The table lists 12 crystals of the NiAs type. For each, the elastic constant C13, product of resistivity and mean free path, lattice parameter a and c-axis thermal expansion coefficient at 300 K come from PBEsol calculations run in VASP.

| crystal | C13 (GPa) | resistivity × mean free path (×10⁻¹⁶ Ω m²) | a (Å) | c-axis thermal expansion coefficient at 300 K (×10⁻⁶/K) |
|---|---|---|---|---|
| AlRh | 153.9 | 7.483 | 2.8485 | 2.95 |
| NiSe | 100.5 | 8.428 | 3.6519 | 16.84 |
| RhBi | 96.7 | 9.203 | 4.1137 | 7.96 |
| PdTe | 86.1 | 9.375 | 4.1578 | 12.60 |
| PtBi | 89.0 | 9.651 | 4.3662 | 6.07 |
| AlAg | 69.8 | 9.890 | 2.9225 | 13.97 |
| PtPb | 78.0 | 9.914 | 4.3044 | 3.00 |
| PtSn | 96.0 | 10.090 | 4.1231 | 7.39 |
| PdSb | 91.8 | 10.160 | 4.0868 | 11.03 |
| NiS | 116.6 | 10.557 | 3.4059 | 14.27 |
| AuSn | 65.8 | 10.902 | 4.3360 | 9.19 |
| TiAs | 116.0 | 13.056 | 3.6059 | 12.78 |

Of the crystals in the table, TiAs has the largest product of resistivity and mean free path, 13.056 ×10⁻¹⁶ Ω m², and AlRh the smallest product of resistivity and mean free path, 7.483 ×10⁻¹⁶ Ω m². In this table the product of resistivity and mean free path and the c-axis thermal expansion coefficient at 300 K show no clear relation. With products of resistivity and mean free path of 9.890 ×10⁻¹⁶ Ω m² and 9.914 ×10⁻¹⁶ Ω m², AlAg and PtPb are close in product of resistivity and mean free path, yet their c-axis thermal expansion coefficients at 300 K of 13.97 ×10⁻⁶/K and 3.00 ×10⁻⁶/K are not.